# Mean nearest-neighbour distance, Young's modulus and transverse speed of sound for crystals of three elements

The table lists mean nearest-neighbour distance, Young's modulus and transverse speed of sound for 18 crystals of three elements, calculated with PET-OMAD-S in UPET. The column of mean atomic mass follows directly from each formula.

| crystal | structure | mean atomic mass (u) | mean nearest-neighbour distance (Å) | Young's modulus (GPa) | transverse speed of sound (km/s) |
|---|---|---|---|---|---|
| Ge3Sn3N8 | R3 | 49 | 1.89 | 137.1 | 2.89 |
| Al2InN3 | I-4m2 | 35 | 1.95 | 215.0 | 4.14 |
| LiAlO2 | R-3m | 16 | 1.96 | 236.0 | 5.33 |
| Ga2In5N7 | R3m | 58 | 2.07 | 150.6 | 2.91 |
| InB2P3 | I-4m2 | 38 | 2.08 | 157.8 | 3.86 |
| SrWO3 | cubic perovskite | 64 | 2.15 | 164.2 | 2.66 |
| ZrTiC2 | Pmmn | 41 | 2.20 | 384.0 | 5.13 |
| Ta4C3N | Pm-3m | 97 | 2.21 | 391.9 | 3.20 |
| YVS4 | I4_1/amd | 45 | 2.24 | 47.7 | 2.35 |
| YScN2 | I4_1/amd | 40 | 2.27 | 314.0 | 4.99 |
| CdCuS2 | C2/m | 60 | 2.36 | 47.1 | 1.79 |
| TiNbCu6 | Pmm2 | 65 | 2.52 | 161.7 | 2.67 |
| KNbS2 | P6_3/mmc | 49 | 2.64 | 102.5 | 3.11 |
| ZrTa3Si4 | Pmm2 | 93 | 2.64 | 177.2 | 2.65 |
| ScInCu2 | Heusler | 72 | 2.74 | 120.6 | 2.48 |
| AlIn3Sb4 | P-4m2 | 107 | 2.77 | 54.8 | 1.99 |
| AgTeSe2 | I4/mmm | 98 | 2.79 | 54.0 | 1.66 |
| Mg4Te3S | Pm-3m | 64 | 2.88 | 86.6 | 2.78 |

Crystals with a higher Young's modulus mostly have a higher transverse speed of sound as well. ZrTa3Si4 and KNbS2 depart from this. The Young's modulus of ZrTa3Si4 is higher (177.2 GPa against 102.5 GPa), but its transverse speed of sound is lower (2.65 km/s against 3.11 km/s). Of the crystals listed, LiAlO2 has the highest transverse speed of sound and AgTeSe2 the lowest.